Point defects in crystals that contain indium, change in volume per atom and distance to the site's neighbours

For 15 point defects in crystals that contain indium we now have change in volume per atom and distance to the site's neighbours, calculated at the r2SCAN level in the unnamed plane-wave code. They are all in the table.

```
crystal      crystal structure                                                                defect  change in volume (%)  mean distance to neighbours (Å)
InS                       Pnnm                                                              12.5% Te                  -6.4                           2.8732
GaIn2N3                   P3m1                                                                25% Mg                  -2.7                           2.0988
LiInTe2                  I-42d                                            Ni-doped, cell of 32 atoms                  -1.9                           2.5608
InAgAsCl                  P3m1                                                              11.1% Zn                  -1.9                           2.4214
InCu7O4                   C2/m                                             F-doped, cell of 24 atoms                  -1.4                           2.0682
Ga2In3P5                   R3m                                            Mg-doped, cell of 30 atoms                  -0.6                           2.4918
Ca2In8Ag                P4/mmm                                            Ge-doped, cell of 44 atoms                  -0.5                           3.2794
LuTa2InO8                   P2                                            Zr-doped, cell of 48 atoms                  -0.1                           2.1274
Al5In2As4P3                R3m                                             S-doped, cell of 42 atoms                  -0.1                           2.5255
AlIn4Sb2P3                 R3m                                            Sn-doped, cell of 30 atoms                  -0.1                           2.6713
ScAl2In3N6                P31m                                            Sn-doped, cell of 36 atoms                   0.5                           2.0753
Na2In3AgS6                C2/m                                            As-doped, cell of 36 atoms                   0.8                           2.7875
Y2Sc2In3N7                Imm2                                                               7.14% C                   0.9                           2.3619
AlGaIn2Sb4                P3m1  Pb-doped, −2.4% biaxial strain in the (0001) plane, cell of 32 atoms                   1.0                           2.9072
InCuSe2                  I-42d                                                                25% Sb                   2.5                           2.7819
```

Distance to the site's neighbours and change in volume per atom look unrelated in this set, at least as far as we can tell from the table.